**A table of maximum gap near the Fermi level and defect formation energy for point defects in crystals that contain tin**

The table below gives the maximum gap near the Fermi level and defect formation energy for 11 point defects in crystals that contain tin. All numbers come from r2SCAN+D3(BJ) calculations run in GPAW.

\begin{tabular}{lrrrr}
\hline
crystal & crystal structure & defect & max. gap near the Fermi level (eV) & defect formation energy (eV) \\
\hline
SnS2 & CdI2 type & H interstitial, cell of 28 atoms & 1.58 & 0.969 \\
PtSn3S8 & C2/m & Sn vacancy (site 1 of 2), cell of 23 atoms & 1.41 & 3.732 \\
Sn2SeS3 & P3m1 & Kr interstitial, cell of 25 atoms & 1.00 & 2.831 \\
HfSnSe3S & P3m1 & S-on-Hf antisite, cell of 24 atoms & 0.79 & 6.161 \\
Sn4SeS7 & Pm & Sn vacancy (site 3 of 4), cell of 23 atoms & 0.66 & 4.677 \\
PtSnS4 & P-3m1 & Pt vacancy, cell of 23 atoms & 0.62 & 4.083 \\
PtSn3Se8 & P2/m & Se vacancy (site 3 of 4), cell of 23 atoms & 0.59 & 1.724 \\
TiSnSeS3 & P3m1 & Se-on-Sn antisite, cell of 24 atoms & 0.50 & 2.051 \\
SnSe2 & CdI2 type & Sn vacancy, cell of 26 atoms & 0.36 & 2.104 \\
PtSnSe2S2 & P2/m & Se vacancy, cell of 23 atoms & 0.26 & 2.131 \\
GeSnS4 & P3m1 & Sn vacancy, cell of 23 atoms & 0.26 & 3.858 \\
\hline
\end{tabular}

In this table, the maximum gap near the Fermi level and the defect formation energy are not clearly related. Two conditions apply to the defects. They are neutral. Their energies are taken relative to the pure elements, with which atoms are exchanged.